Calculated Poisson's ratio, formation energy and band gap of crystals of four elements

This entry gives the calculated Poisson's ratio, formation energy and band gap for 7 crystals of four elements, obtained with PBE in the unnamed plane-wave code.

| crystal | structure | Poisson's ratio | formation energy (eV/atom) | band gap (eV) |
|---|---|---|---|---|
| Pd4Pt2Si2Ge | Amm2 | 0.38 | -0.598 | 0.00 |
| Zn6TeSe4S | P3m1 | 0.29 | -0.657 | 0.34 |
| ZnCd3SeS3 | Amm2 | 0.34 | -0.674 | 1.01 |
| CrAl3Cd2S8 | R-3m | 0.31 | -0.912 | 1.45 |
| CsYZnTe3 | Cmcm | 0.27 | -1.121 | 1.42 |
| HfZnFe2O6 | R3 | 0.35 | -1.865 | 0.82 |
| BaSrHf2O6 | Cmmm | 0.24 | -3.310 | 3.63 |

At 0.38, the Poisson's ratio of Pd4Pt2Si2Ge is the highest in the table. The lowest Poisson's ratio belongs to BaSrHf2O6, with 0.24. As a rule, the Poisson's ratio is lower where the band gap is larger, with some exceptions. Against the trend, the Poisson's ratio of ZnCd3SeS3 is higher than that of Zn6TeSe4S, 0.34 against 0.29, although its band gap is larger, 1.01 eV against 0.34 eV.

Calculations with PBE tend to underestimate band gaps compared with measurement.